The table below lists 12 crystals of two elements with their shear modulus, density and elastic constant C13, all calculated with PET-MAD-S 1.6+D3(BJ) in UPET.

\begin{tabular}{lrrrr}
\hline
crystal & structure & shear modulus (GPa) & density (g/cm³) & C13 (GPa) \\
\hline
AuCl & P4\_2/ncm & 4 & 7.798 & 12.1 \\
AuI & P4\_2/ncm & 7 & 8.510 & 12.2 \\
AuBr & P4\_2/ncm & 8 & 8.410 & 15.3 \\
CdTe & wurtzite & 13 & 5.768 & 27.5 \\
InTe & P-6m2 & 14 & 5.713 & 11.8 \\
InAs & wurtzite & 26 & 5.628 & 32.6 \\
MoSe2 & R3m & 34 & 6.832 & 9.7 \\
BeTe & wurtzite & 37 & 5.092 & 22.3 \\
AlAs & wurtzite & 40 & 3.741 & 32.8 \\
GaN & wurtzite & 110 & 6.169 & 95.0 \\
BP & R-3m & 156 & 3.009 & 40.0 \\
BN & wurtzite & 381 & 3.524 & 43.1 \\
\hline
\end{tabular}

- On the whole, the shear modulus goes up with the elastic constant C13: where the elastic constant C13 is higher, the shear modulus is mostly higher too.
- One exception is AuBr compared with MoSe2: AuBr has the higher elastic constant C13 of the two (15.3 GPa against 9.7 GPa), yet its shear modulus is lower (8 GPa against 34 GPa).
- The highest elastic constant C13 in the table belongs to GaN (95.0 GPa), and the lowest to MoSe2 (9.7 GPa).